Table of bulk modulus, Debye temperature and effective electron mass: crystals of space group Pm

This table holds calculated bulk modulus, Debye temperature and effective electron mass for 15 crystals of space group Pm. The method is PBEsol, and the program is VASP.

```
crystal,bulk modulus (GPa),elastic Debye temperature (K),electron mass (mₑ)
CsRbGe2I6,8,82.58,0.5
CsSrBr2Cl,17,134.84,0.4
MgZnCd2Te4,42,177.64,0.1
ZnCd3Se4,54,196.36,0.1
MgZnCd2Se4,53,207.91,0.1
Na2Sb2TeSe3,37,226.29,0.2
Zn2Cd2Se3S,60,227.28,0.1
AlIn3S4,32,249.88,0.3
Al4Ga2Sb3As3,61,307.76,0.1
Ba2SeSO6,52,310.02,0.9
AlGa2In3P6,75,359.50,0.1
Al4SbAs2P,69,371.30,0.3
Al8As5P3,78,425.09,0.3
Mg3Zn3W2N8,143,439.75,1.0
Al3InN4,182,676.73,0.2
```

- The highest Debye temperature belongs to Al3InN4 (676.73 K), the lowest to CsRbGe2I6 (82.58 K).
- A higher Debye temperature tends to go with a higher bulk modulus.
- AlIn3S4 and ZnCd3Se4 break the pattern. The Debye temperature of AlIn3S4 is higher (249.88 K against 196.36 K), but its bulk modulus is lower (32 GPa against 54 GPa).